Calculated effective electron mass, band gap and mean nearest-neighbour distance for crystals that contain tin

Listed here are 6 crystals that contain tin together with their effective electron mass, band gap and mean nearest-neighbour distance, each obtained from an rVV10 calculation in the unnamed code.

| crystal | structure | electron mass (mₑ) | band gap (eV) | mean nearest-neighbour distance (Å) |
|---|---|---|---|---|
| Mg3Sn5O8 | P4mm | 0.6 | 1.37 | 2.09 |
| Zn3Sn5O8 | P4mm | 0.9 | 1.32 | 2.11 |
| GeSnS3 | P2_1/c | 0.8 | 1.17 | 2.34 |
| Hf2Sn2SeS7 | P3m1 | 0.5 | 0.56 | 2.61 |
| Zr2Sn2SeS7 | P3m1 | 0.6 | 0.58 | 2.62 |
| Sn4TeS7 | P3m1 | 0.4 | 0.61 | 2.66 |

The largest effective electron mass in the set belongs to Zn3Sn5O8 (0.9 mₑ), and the smallest belongs to Sn4TeS7 (0.4 mₑ). As a rule, though with exceptions, a crystal whose mean nearest-neighbour distance is larger has a smaller effective electron mass. Not every pair follows it, however. For GeSnS3 the mean nearest-neighbour distance is 2.34 Å and for Mg3Sn5O8 it is 2.09 Å, so GeSnS3 has the larger mean nearest-neighbour distance, but its effective electron mass of 0.8 mₑ is larger than the 0.6 mₑ found for Mg3Sn5O8.